Using PBEsol as implemented in the unnamed code, we computed the elastic constant C13, shear modulus, electron–phonon coupling constant and mean nearest-neighbour distance of 8 crystals of space group P3m1. The table below summarizes these values.

```
crystal    C13 (GPa)  shear modulus (GPa)  electron–phonon coupling λ  mean nearest-neighbour distance (Å)
InCuPd2        110.3                39.96                       0.276                               2.6572
InAuPd2        129.0                26.13                       0.321                               2.7443
InAuPdSb        84.1                29.78                       0.430                               2.7449
TaMo2SiC4      167.2                57.59                       0.472                               1.9870
TiRuMo2N4      183.9               164.55                       0.556                               2.0991
Zr2Ta2CN       110.8                65.21                       0.594                               2.2039
TiNbMo2N4      188.8               215.71                       0.619                               2.1389
ZrNb2WN4       200.0               172.87                       1.129                               2.1693
```

The electron–phonon coupling constant ranges from 0.276 for InCuPd2 up to 1.129 for ZrNb2WN4. As a rule, though not without exceptions, a higher shear modulus goes along with a larger electron–phonon coupling constant in this set. Compare InCuPd2 with InAuPd2. The shear modulus is higher for InCuPd2 (39.96 GPa against 26.13 GPa), but the electron–phonon coupling constant of InCuPd2 is smaller (0.276 against 0.321).